## Computed change in volume per atom and distance to the site's neighbours for point defects in crystals that contain tellurium

The change in volume per atom and distance to the site's neighbours of 14 point defects in crystals that contain tellurium were computed with PBE+D3 in CP2K 2026.2. The table collects the results.

```
crystal      crystal structure                      defect  change in volume (%)  mean distance to neighbours (Å)
ZnSnTe2                    R3m  In-doped, cell of 28 atoms                   1.2                            2.846
Sn4Te3Se2S3                 Pm  Cl-doped, cell of 24 atoms                   0.5                            2.885
GaAgTe2                  I-42d  Zn-doped, cell of 32 atoms                   0.3                            2.690
In2Sb2Te5Se                 Cm                      20% Bi                   0.1                            3.129
CdHgTeSe                   R3m  Ga-doped, cell of 28 atoms                  -0.4                            2.611
Sn2TeS3                   R-3m  Bi-doped, cell of 24 atoms                  -0.6                            3.112
HgCdTe2                    R3m  Al-doped, cell of 28 atoms                  -0.6                            2.662
BiSbTe2                   P3m1  Se-doped, cell of 36 atoms                  -0.9                            2.890
Sb2Te3                    R-3m                    7.14% Mg                  -1.0                            3.028
Cs2TeCl6                 Fm-3m   K-doped, cell of 36 atoms                  -1.9                            3.679
Cd5HgTe3S3                P3m1   P-doped, cell of 36 atoms                  -2.1                            2.499
InTe                       R3m  As-doped, cell of 28 atoms                  -2.2                            2.650
Te                      P3_221                    11.1% Sb                  -3.3                            3.039
Cd3Hg2Te5                I-4m2                      20% As                  -4.8                            2.637
```

Of all entries, In-doped ZnSnTe2 has the largest change in volume per atom (1.2 %). Cd3Hg2Te5 with 20% As has the smallest (-4.8 %). No clear relation between the change in volume per atom and the distance to the site's neighbours is apparent in these data. The mean change in volume per atom is 0.4 % over the 3 crystals that contain tin and -1.5 % over the remaining ones.